Calculations with HSE06 in the unnamed plane-wave code give the band gaps of 8 crystals of space group Cmmm that contain tin, collected in the table below. The structures themselves come from an earlier relaxation with r2SCAN. The column for mean atomic mass is the exception here: it is read off the formula, not computed.

```
crystal     band gap (eV)  mean atomic mass (u)
Si3SnO8              5.52                 27.58
HfSiSn2O8            4.09                 47.67
ZrSn2Pb3O9           3.79                 72.95
Ti2SnPb3O9           3.62                 65.34
SiGeSn2O8            3.45                 38.84
VSnO4                2.75                 38.94
SiSn2PbO8            1.96                 50.06
V5Sn                 0.00                 62.24
```

As for mean atomic mass and band gap, the table gives no sign that one tracks the other. Looking at band gap alone, Si3SnO8 leads with 5.52 eV, and V5Sn trails with 0.00 eV.